### Reading a table of maximum gap near the Fermi level and maximum atomic spin moment for point defects in crystals that contain nitrogen

We calculated the maximum gap near the Fermi level and maximum atomic spin moment of 13 point defects in crystals that contain nitrogen with TPSS, running the calculations in VASP. The table gathers the results. The geometry of each crystal comes from an earlier relaxation with PBEsol, a separate method.

```
crystal     crystal structure                                                                 defect  max. gap near the Fermi level (eV)  max. spin moment of an atom (μB)
AlB3N4                   Amm2                              N vacancy (next to 4 B), cell of 47 atoms                               1.845                             0.239
Si3N4                   I-43d                                           Si vacancy, cell of 27 atoms                               3.180                             0.463
Sn3N4                   Fd-3m                                             In-doped, cell of 28 atoms                               0.450                             0.095
Si3Ge3N8                   Pm                             Ge vacancy (site 3 of 3), cell of 27 atoms                               2.432                             0.708
InAlN2                   P3m1                                           Al vacancy, cell of 35 atoms                               0.527                             0.456
ScGaInN3                 Imm2  Ga vacancy, −2.4% biaxial strain in the (001) plane, cell of 29 atoms                               0.732                             0.509
AlN                 rock salt                                             Sn-doped, cell of 54 atoms                               3.722                             0.328
Ge3N4                  P6_3/m                                       N interstitial, cell of 29 atoms                               0.628                             0.323
Si2GeN4                P2_1/m                                              S-doped, cell of 28 atoms                               1.801                             0.088
BN                     Cmc2_1   O-doped, +1.6% biaxial strain in the (11-20) plane, cell of 32 atoms                               3.818                             0.398
Sc2Al3InN6               P31m                                             Ge-doped, cell of 36 atoms                               1.109                             0.276
AlBN2                    P3m1   Fe-doped, −1.6% biaxial strain in the (0001) plane, cell of 36 atoms                               1.614                             3.485
SiGeSnN4                   Cc                                             In-doped, cell of 28 atoms                               1.455                             0.141
```

Plotting maximum gap near the Fermi level against maximum atomic spin moment for these crystals would give no clear trend. The largest maximum gap near the Fermi level belongs to O-doped BN (3.818 eV), the smallest to In-doped Sn3N4 (0.450 eV).